## Calculated formation energy, mean nearest-neighbour distance and density for crystals that contain titanium

The table below lists the formation energy, mean nearest-neighbour distance and density of 8 crystals that contain titanium, as calculated with PBE in SIESTA 5.4.2.

| crystal | structure | formation energy (eV/atom) | mean nearest-neighbour distance (Å) | density (g/cm³) |
|---|---|---|---|---|
| ZrHfTiGeO8 | I-4 | -2.9305 | 1.892 | 6.6 |
| TiZn2SnO6 | R3 | -2.0592 | 1.987 | 5.8 |
| Ti5Ni2PdSi8 | Pm | -0.5318 | 2.453 | 5.0 |
| ZrTi2VSi4 | Pmm2 | -0.4610 | 2.584 | 4.7 |
| TiAl | Pnma | -0.4009 | 2.741 | 3.8 |
| TiAl2Ni | I4/mmm | -0.3244 | 2.644 | 4.7 |
| Ti2Pt | Immm | -0.2933 | 2.754 | 9.6 |
| TiCuRu2 | P4/mmm | -0.1732 | 2.618 | 9.5 |

In general, a higher formation energy goes together with a larger mean nearest-neighbour distance. TiCuRu2 and TiAl form an exception: with formation energy values of -0.1732 eV/atom and -0.4009 eV/atom, the mean nearest-neighbour distance of TiCuRu2 (2.618 Å) is smaller than that of TiAl (2.741 Å). Of the crystals listed, Ti2Pt has the largest mean nearest-neighbour distance, 2.754 Å, and ZrHfTiGeO8 the smallest, 1.892 Å.